## Results for crystals that contain oxygen: minimum direct gaps

Using VASP 6.6.1 with rev-vdW-DF2, I calculated the minimum direct gaps of 10 crystals that contain oxygen, as listed below. Before these runs, the structures had already been relaxed with PBE. I took the mean atomic mass directly from the formula, as it did not come out of the calculations.

| crystal | mean atomic mass (u) | minimum direct gap (eV) |
|---|---|---|
| ZrHf3O8 (P4/mmm) | 62.9 | 3.5 |
| Zr3HfO8 (Amm2) | 48.3 | 4.2 |
| SrZrO3 (cubic perovskite) | 45.4 | 3.6 |
| ScTaO4 (P2/c) | 48.3 | 4.0 |
| Cs6IClO2 (P-6m2) | 99.2 | 1.5 |
| Hf3SnO8 (P4/mmm) | 65.2 | 1.6 |
| ScHO2 (Pnma) | 19.5 | 4.6 |
| BaSnO3 (P6_3/mmc) | 60.8 | 2.4 |
| Zr3HfO8 (I-42m) | 48.3 | 4.2 |
| Ta2NbAsO10 (Pm) | 49.3 | 0.7 |

- The mean atomic mass and the minimum direct gap tended to move in opposite directions: where the mean atomic mass was higher, the minimum direct gap was mostly smaller.
- ZrHf3O8 and Ta2NbAsO10 did not fit this. The mean atomic mass of ZrHf3O8 was higher (62.9 u against 49.3 u), but its minimum direct gap was larger, 3.5 eV against 0.7 eV.
- Another exception was Zr3HfO8 (Amm2). Its mean atomic mass of 48.3 u was higher than the 45.4 u of SrZrO3, but its minimum direct gap, 4.2 eV, was larger than the 3.6 eV of SrZrO3.